Here we look at 7 crystals of space group Pmmn that contain sulfur. For each one, the formation energy, lattice parameter a and density were computed with PBE+D3(BJ), using GPAW, and the results are collected in the table.

| crystal | formation energy (eV/atom) | a (Å) | density (g/cm³) |
|---|---|---|---|
| GaSBr | -0.825 | 3.5499 | 4.379 |
| ZrMoS4 | -1.149 | 3.3160 | 4.598 |
| MoSnS4 | -0.462 | 3.3426 | 4.771 |
| NbMoS4 | -1.094 | 3.2333 | 4.905 |
| CuS | -0.009 | 2.6662 | 5.184 |
| NbWS4 | -1.070 | 3.2300 | 6.220 |
| WMoS4 | -0.994 | 3.1514 | 6.514 |

Scanning the density column, you will find the largest value for WMoS4, at 6.514 g/cm³, and the smallest for GaSBr, at 4.379 g/cm³. Sort the rows by density and the lattice parameter a mostly drops as you go, so a higher density usually means a smaller lattice parameter a. Not every pair follows this rule. MoSnS4 has a higher density than ZrMoS4 (4.771 g/cm³ against 4.598 g/cm³), yet its lattice parameter a is larger: 3.3426 Å against 3.3160 Å.